For 9 crystals of four elements, the elastic constant C12 and density listed in the table are results of calculations carried out with UPET at the PET-OMat-S level.

| crystal | structure | C12 (GPa) | density (g/cm³) |
|---|---|---|---|
| ZnPbTeSe | P3m1 | 22.35 | 5.701 |
| Sc2Pd3Ru3C2 | P-4m2 | 130.52 | 8.701 |
| Ba2Zr2Hf3O12 | R-3 | 108.05 | 7.171 |
| Ga2In3As4P | R3m | 32.65 | 5.064 |
| InBSbAs | R3m | 37.41 | 6.068 |
| MnFeCoSn | F-43m | 136.80 | 9.037 |
| Hf2CoNiSi2 | R3m | 101.00 | 9.147 |
| BaCaMn2O6 | P4/mmm | 46.62 | 5.338 |
| NiAuSnBi | P3m1 | 63.51 | 11.194 |

Of the crystals in the table, NiAuSnBi has the highest density, at 11.194 g/cm³, while Ga2In3As4P has the lowest, at 5.064 g/cm³. The data suggest that the elastic constant C12 is generally higher in crystals whose density is higher. One departure from the trend concerns NiAuSnBi and Sc2Pd3Ru3C2. Although the density of NiAuSnBi is higher, at 11.194 g/cm³ compared with 8.701 g/cm³, its elastic constant C12 is lower, 63.51 GPa against 130.52 GPa.